## Table of estimated Vickers hardness, longitudinal speed of sound and volume per atom for crystals of three elements

I calculated the estimated Vickers hardness, longitudinal speed of sound and volume per atom of 8 crystals of three elements with PBEsol, using the unnamed plane-wave code, and collected the results in the table below.

```json
[
  {"crystal": "Si8GeSn", "structure": "P1", "estimated Vickers hardness (GPa)": 8, "longitudinal speed of sound (km/s)": 7.0, "volume per atom (Å³)": 21.460},
  {"crystal": "In3SbAs2", "structure": "Cmc2_1", "estimated Vickers hardness (GPa)": 3, "longitudinal speed of sound (km/s)": 3.8, "volume per atom (Å³)": 30.198},
  {"crystal": "In3As2P", "structure": "Pmm2", "estimated Vickers hardness (GPa)": 4, "longitudinal speed of sound (km/s)": 4.2, "volume per atom (Å³)": 27.242},
  {"crystal": "Si8SnC3", "structure": "Cm", "estimated Vickers hardness (GPa)": 13, "longitudinal speed of sound (km/s)": 8.4, "volume per atom (Å³)": 15.495},
  {"crystal": "AlGa2As3", "structure": "I-4m2", "estimated Vickers hardness (GPa)": 6, "longitudinal speed of sound (km/s)": 5.1, "volume per atom (Å³)": 22.725},
  {"crystal": "B3P2N", "structure": "Cmc2_1", "estimated Vickers hardness (GPa)": 30, "longitudinal speed of sound (km/s)": 12.3, "volume per atom (Å³)": 9.437},
  {"crystal": "Ga4In3Sb7", "structure": "R3m", "estimated Vickers hardness (GPa)": 4, "longitudinal speed of sound (km/s)": 3.7, "volume per atom (Å³)": 31.179},
  {"crystal": "SiGe6Sn5", "structure": "P31m", "estimated Vickers hardness (GPa)": 5, "longitudinal speed of sound (km/s)": 4.3, "volume per atom (Å³)": 27.136}
]
```

Of all the crystals here, B3P2N has the highest longitudinal speed of sound (12.3 km/s) and Ga4In3Sb7 the lowest longitudinal speed of sound (3.7 km/s). In this table the volume per atom runs against the longitudinal speed of sound in strict order: no crystal is out of place. The mean longitudinal speed of sound comes to 3.9 km/s over the 3 crystals that contain indium, and to 7.4 km/s over all others.